For 12 crystals of space group P-43m, GPAW with local orbitals calculations at the PBE level give the band gaps shown below. Structural relaxation used a different method, PBEsol. The mean atomic mass is derived from the formula alone.

| crystal | mean atomic mass (u) | band gap (eV) |
|---|---|---|
| Be4TeS3 | 32.48 | 3.07 |
| Be4Te3S | 56.36 | 2.78 |
| Zn4SeS3 | 54.58 | 1.94 |
| TaCu3S4 | 62.48 | 1.91 |
| SiSn3C4 | 54.03 | 1.68 |
| TaCu3Se4 | 85.93 | 1.57 |
| Zn4Se3S | 66.31 | 1.54 |
| Zn3CdTe4 | 102.37 | 1.15 |
| ZnCd3Te4 | 114.13 | 0.89 |
| Cu4I3Cl | 83.79 | 0.80 |
| Cu4ICl3 | 60.93 | 0.50 |
| In4Sb3P | 106.94 | 0.00 |

Crystals with a higher mean atomic mass mostly have a smaller band gap. Compare TaCu3Se4 with Cu4ICl3. With 85.93 u, TaCu3Se4 has the higher mean atomic mass (against 60.93 u), yet its band gap of 1.57 eV is larger than the 0.50 eV of Cu4ICl3. The largest band gap belongs to Be4TeS3 (3.07 eV), the smallest to In4Sb3P (0.00 eV).

The PBE band gaps are usually smaller than measured values.